The net spin moment per atom, volume per atom and formation energy reported here for 11 crystals of four elements are calculated values. I obtained them with LDA, as implemented in VASP, and list them in the table.

| crystal | structure | net moment per atom (μB) | volume per atom (Å³) | formation energy (eV/atom) |
|---|---|---|---|---|
| CaMn2BiSb | P3m1 | 0.003 | 23.4 | 0.03 |
| VMoTe2S2 | P-6m2 | 0.000 | 19.3 | -0.63 |
| ZnCr4CuSe8 | F-43m | 0.780 | 19.0 | -0.40 |
| BaMnSO2 | P4/mmm | 0.000 | 14.1 | -1.78 |
| CoRuSiGe | Pmn2_1 | 0.077 | 12.8 | -0.43 |
| Zn4CdCuO6 | R3 | 0.083 | 11.9 | -1.41 |
| Sr2CaRu3O9 | Cmmm | 0.147 | 11.5 | -2.15 |
| ZrTiMn2O6 | R3 | 0.000 | 10.8 | -2.70 |
| HfNbV2O8 | P2/m | 0.244 | 10.7 | -3.06 |
| TiMnZn2O6 | P4/mmm | 0.296 | 10.1 | -1.77 |
| HfTiFe2O6 | R3 | 0.400 | 9.9 | -2.63 |

At 23.4 Å³, the volume per atom of CaMn2BiSb is the largest in the table. The smallest volume per atom, 9.9 Å³, belongs to HfTiFe2O6. On the whole, the formation energy rises with the volume per atom: where the volume per atom is larger, the formation energy is mostly higher too. I find a departure from this tendency in BaMnSO2 and Zn4CdCuO6. The volume per atom is 14.1 Å³ for BaMnSO2 and 11.9 Å³ for Zn4CdCuO6, so it is larger for BaMnSO2, yet the formation energy of BaMnSO2, -1.78 eV/atom, is lower than the -1.41 eV/atom of Zn4CdCuO6.